Calculated data: minimum optical phonon frequency and Young's modulus of 9 crystals that contain germanium. Method: SevenNet-0. Program: SevenNet 0.13.0.

```
crystal            min. optical phonon at Γ (cm⁻¹)  Young's modulus (GPa)
V2W2Si5Ge3 (Pm)                               71.8                  181.4
MoSiGe (I4mm)                                120.5                  148.1
Ge5SnN8 (F-43m)                              134.4                  238.8
PdIrSiGe (Pm)                                 53.8                   84.0
Al4GeO8 (C2/m)                               153.6                  224.5
GePb3S4 (P4/mmm)                            -184.3                   66.6
Ge3Te2Se (I4/mmm)                           -114.4                   78.0
SiGeO4 (Cmmm)                                200.9                  382.2
Hf2NbGeO8 (C2/m)                            -160.2                  229.5
```

The minimum optical phonon frequency of SiGeO4 is 200.9 cm⁻¹, the highest here. The minimum optical phonon frequency of GePb3S4 is -184.3 cm⁻¹, the lowest here. Young's modulus and minimum optical phonon frequency tend to rise together. Where the Young's modulus is higher, the minimum optical phonon frequency is mostly higher. Hf2NbGeO8 goes against this: its Young's modulus is higher than that of MoSiGe (229.5 GPa against 148.1 GPa), yet its minimum optical phonon frequency is lower (-160.2 cm⁻¹ against 120.5 cm⁻¹). Split the table by whether the crystals contain silicon. The 4 that do have a mean minimum optical phonon frequency of 111.8 cm⁻¹. The others average -34.2 cm⁻¹. A negative value in this table stands for an imaginary phonon frequency. It means the structure is not stable in this form. These calculations do not show whether all of these crystals can be made. Some exist only on paper.